**Crystals that contain lead: Poisson's ratio and shear modulus**

The table lists the Poisson's ratio and shear modulus of 6 crystals that contain lead. All values were calculated with PET-OMat-S in UPET.

| crystal | Poisson's ratio | shear modulus (GPa) |
|---|---|---|
| LaSnPb2 (P4/mmm) | 0.327 | 18 |
| CsPbI3 (cubic perovskite) | 0.311 | 6 |
| CdPb5S6 (C2/m) | 0.323 | 22 |
| Si9Pb (I-4) | 0.230 | 51 |
| CdPb3Se4 (Pm-3m) | 0.289 | 24 |
| ZrTiPb2O6 (P4mm) | 0.288 | 39 |

In most cases, a higher Poisson's ratio goes with a lower shear modulus. An exception is LaSnPb2. Its Poisson's ratio of 0.327 is higher than the 0.311 of CsPbI3. Its shear modulus of 18 GPa is higher than the 6 GPa of CsPbI3. LaSnPb2 has the highest Poisson's ratio, 0.327. Si9Pb has the lowest Poisson's ratio, 0.230.